This table contains calculated longitudinal speed of sound, elastic constant C12, Debye temperature and Poisson's ratio for 15 crystals that contain sulfur. Method: MACE-MPA-0. Code: MACE 0.3.16.

```json
[
  {"crystal": "GaCu2BS4", "structure": "I-42m", "longitudinal speed of sound (km/s)": 5.69, "C12 (GPa)": 76, "elastic Debye temperature (K)": 377.6, "Poisson's ratio": 0.3265},
  {"crystal": "HfMnCu2S4", "structure": "I-42m", "longitudinal speed of sound (km/s)": 4.38, "C12 (GPa)": 62, "elastic Debye temperature (K)": 234.8, "Poisson's ratio": 0.3818},
  {"crystal": "Zn2PbS3", "structure": "P-3m1", "longitudinal speed of sound (km/s)": 4.09, "C12 (GPa)": 59, "elastic Debye temperature (K)": 243.1, "Poisson's ratio": 0.3508},
  {"crystal": "GaCd2AgS4", "structure": "I-42m", "longitudinal speed of sound (km/s)": 4.05, "C12 (GPa)": 47, "elastic Debye temperature (K)": 221.9, "Poisson's ratio": 0.3554},
  {"crystal": "Zn6TeS5", "structure": "P3m1", "longitudinal speed of sound (km/s)": 4.69, "C12 (GPa)": 46, "elastic Debye temperature (K)": 292.4, "Poisson's ratio": 0.3132},
  {"crystal": "InCu3S3", "structure": "R-3", "longitudinal speed of sound (km/s)": 4.06, "C12 (GPa)": 45, "elastic Debye temperature (K)": 269.4, "Poisson's ratio": 0.3111},
  {"crystal": "CdPbS2", "structure": "P4/mmm", "longitudinal speed of sound (km/s)": 3.65, "C12 (GPa)": 45, "elastic Debye temperature (K)": 225.6, "Poisson's ratio": 0.2974},
  {"crystal": "Zn5HgTeS5", "structure": "P3m1", "longitudinal speed of sound (km/s)": 4.09, "C12 (GPa)": 44, "elastic Debye temperature (K)": 232.8, "Poisson's ratio": 0.3519},
  {"crystal": "Zn2Hg2SeS3", "structure": "R3m", "longitudinal speed of sound (km/s)": 3.67, "C12 (GPa)": 38, "elastic Debye temperature (K)": 210.6, "Poisson's ratio": 0.3350},
  {"crystal": "Cd7Se2S5", "structure": "R3m", "longitudinal speed of sound (km/s)": 3.70, "C12 (GPa)": 38, "elastic Debye temperature (K)": 188.7, "Poisson's ratio": 0.3674},
  {"crystal": "Zn3Cd2Se4S", "structure": "R3m", "longitudinal speed of sound (km/s)": 3.92, "C12 (GPa)": 36, "elastic Debye temperature (K)": 225.0, "Poisson's ratio": 0.3273},
  {"crystal": "In2CS", "structure": "P3m1", "longitudinal speed of sound (km/s)": 3.49, "C12 (GPa)": 34, "elastic Debye temperature (K)": 221.6, "Poisson's ratio": 0.3084},
  {"crystal": "Sn4Se3S5", "structure": "R3m", "longitudinal speed of sound (km/s)": 3.69, "C12 (GPa)": 21, "elastic Debye temperature (K)": 244.1, "Poisson's ratio": 0.2327},
  {"crystal": "MoSn3S8", "structure": "R-3m", "longitudinal speed of sound (km/s)": 3.87, "C12 (GPa)": 20, "elastic Debye temperature (K)": 263.5, "Poisson's ratio": 0.2348},
  {"crystal": "HfSnS4", "structure": "I-4", "longitudinal speed of sound (km/s)": 1.82, "C12 (GPa)": -4, "elastic Debye temperature (K)": 116.9, "Poisson's ratio": 0.1851}
]
```

The elastic constant C12 ranges from −4 GPa for HfSnS4 to 76 GPa for GaCu2BS4. Crystals with a higher longitudinal speed of sound tend to have a higher elastic constant C12. A deviation: Zn3Cd2Se4S has longitudinal speed of sound 3.92 km/s and elastic constant C12 36 GPa, while CdPbS2 has longitudinal speed of sound 3.65 km/s and elastic constant C12 45 GPa. Although the longitudinal speed of sound of Zn3Cd2Se4S is higher, its elastic constant C12 is lower. The 3 crystals that contain tin have a mean elastic constant C12 of 12 GPa, the remaining ones 48 GPa.